### Calculated outward shift of the neighbours and maximum shift of a host atom of gold vacancies

Listed here are 9 gold vacancies with their outward shift of the neighbours and maximum shift of a host atom. The values come from calculations with PBE, run in the unnamed plane-wave code.

```
crystal,crystal structure,defect,mean outward shift of neighbours (Å),max. shift of a host atom (Å)
AgAu7,Fm-3m,"Au vacancy (next to 12 Au), cell of 31 atoms",-0.059,0.06
SrAu5,P6/mmm,"Au vacancy (8-fold site), cell of 53 atoms",-0.075,0.08
Au3Pt5,I4/mmm,"Au vacancy (next to 4 Au and 8 Pt), cell of 31 atoms",-0.063,0.11
CuAuSn2,P-6m2,"Au vacancy, cell of 31 atoms",-0.117,0.14
MnAu2,I4/mmm,"Au vacancy, cell of 26 atoms",-0.066,0.15
Cu3AuSn4,P2/m,"Au vacancy, cell of 31 atoms",-0.137,0.17
Ga2InAu2,P6_3/mmc,"Au vacancy, cell of 29 atoms",-0.172,0.31
Cd3Ni3Au2,Pmmm,"Au vacancy (next to 4 Cd and 8 Ni), cell of 31 atoms",-0.050,0.41
Cd8Au5,I-43m,"Au vacancy (12-fold site), cell of 25 atoms",-0.003,0.64
```

The Au vacancy in Cd8Au5 shows the largest outward shift of the neighbours in the table (-0.003 Å), while the Au vacancy in Ga2InAu2 shows the smallest (-0.172 Å). The maximum shift of a host atom gives little guide to the outward shift of the neighbours here.